The table lists 10 films that contain caesium. For each one it gives the ionisation energy and surface energy. All values were calculated with PBE in GPAW.

| crystal | crystal structure | film | ionisation energy (eV) | surface energy (J/m²) |
|---|---|---|---|---|
| CsLaNF(11-20) | R3m | 7.7 Å | 2.0 | 0.464 |
| Cs2BrCl(010) | C2/m | 7.7 Å | 5.1 | 0.179 |
| CsBSe3(001) | P2_1/c | 6.1 Å | 4.5 | 0.155 |
| Cs2O(11-20) | R-3m | 10.7 Å | 2.1 | 0.155 |
| CsKTe3(110) | Cmc2_1 | 13.9 Å | 4.3 | 0.129 |
| CsRbI2(11-20) | R-3m | 5.4 Å | 5.4 | 0.123 |
| Cs2PdI6(100) | I4/mmm | 4.6 Å | 5.7 | 0.101 |
| CsTlBrCl(110) | P4mm | 10.3 Å | 5.2 | 0.070 |
| Cs2SnI4Br2(110) | Imm2 | 13.7 Å | 5.8 | 0.040 |
| CsAlBr4(001) | Pnma | 15.4 Å | 7.0 | 0.029 |

The ionisation energy ranges from 2.0 eV for CsLaNF(11-20) up to 7.0 eV for CsAlBr4(001). Crystals with a higher surface energy mostly have a lower ionisation energy. The rule is not strict, though. The tendency does not hold for Cs2BrCl(010) and CsKTe3(110). With 0.179 J/m² against 0.129 J/m², Cs2BrCl(010) has the higher surface energy, but with 5.1 eV against 4.3 eV, its ionisation energy is higher.